Below are calculated change in volume per atom and distance to the site's neighbours for 11 point defects in crystals that contain aluminium. The calculations used r2SCAN and ran in VASP.

| crystal | crystal structure | defect | change in volume (%) | mean distance to neighbours (Å) |
|---|---|---|---|---|
| Al2B3N5 | R3m | Ge-doped, cell of 40 atoms | 0.043 | 1.8177 |
| AlGa5N6 | P31m | 16.7% C | 2.216 | 1.9637 |
| Sc3Al2GaN6 | Cm | 8.33% O | -1.091 | 2.0446 |
| YAlO3 | Pnma | 4.17% P | 4.431 | 2.2123 |
| Al2PN | R-3m | Se-doped, cell of 28 atoms | 1.978 | 2.5183 |
| TaAlCo2 | Heusler | Si-doped, cell of 32 atoms | -0.465 | 2.5273 |
| AlGa2SbAs2 | P3m1 | Se-doped, cell of 24 atoms | 1.576 | 2.5979 |
| AlGaSbAs | Pm | 25% Ge | 1.031 | 2.6137 |
| Al2InSbAs2 | Imm2 | Pb-doped, cell of 30 atoms | 2.964 | 2.8207 |
| AlAg | P3m1 | Li-doped, cell of 32 atoms | -0.508 | 2.8879 |
| Ti2AlN | P6_3/mmc | 12.5% Ga | -0.138 | 2.8949 |

Does the change in volume per atom follow the distance to the site's neighbours here? Not in any clear way.